For 17 crystals of space group P-6 that contain carbon, formation energy, lattice parameter a and density were calculated with PET-OMat-S using UPET. The results are given below.

| crystal | formation energy (eV/atom) | a (Å) | density (g/cm³) |
|---|---|---|---|
| TaV4WC6 | −0.2124 | 4.9900 | 9.011 |
| TaNb2Cr3C6 | 0.1323 | 5.1151 | 7.548 |
| TaVCN | −0.5832 | 5.1176 | 9.951 |
| Ta3V2CrC6 | −0.0260 | 5.1294 | 9.771 |
| TaVC2 | −0.0616 | 5.1484 | 9.638 |
| NbVC2 | −0.0189 | 5.1644 | 6.270 |
| TaRuCN | 0.1025 | 5.1866 | 11.333 |
| TaNb2V3C6 | −0.0347 | 5.1948 | 7.222 |
| Ta2VC3 | −0.0788 | 5.1948 | 10.967 |
| TaMoCN | −0.4190 | 5.2318 | 11.042 |
| TaWCN | −0.3949 | 5.2418 | 14.148 |
| NbAlC2 | 0.4592 | 5.2480 | 5.067 |
| TaNbCN | −0.6966 | 5.2985 | 10.395 |
| Ta2NbC3 | −0.1526 | 5.3484 | 11.023 |
| Ca2Hg2CS | −0.1214 | 7.5362 | 6.828 |
| Ca2Hg2SeC | −0.0979 | 7.6221 | 7.079 |
| Ca2Hg2TeC | 0.0117 | 7.6434 | 7.022 |

Ca2Hg2TeC has the largest lattice parameter a, at 7.6434 Å. TaV4WC6 has the smallest, at 4.9900 Å. No clear relation between density and lattice parameter a is seen in this table. The mean lattice parameter a is 7.6006 Å among the 3 crystals that contain calcium and 5.1864 Å among the rest.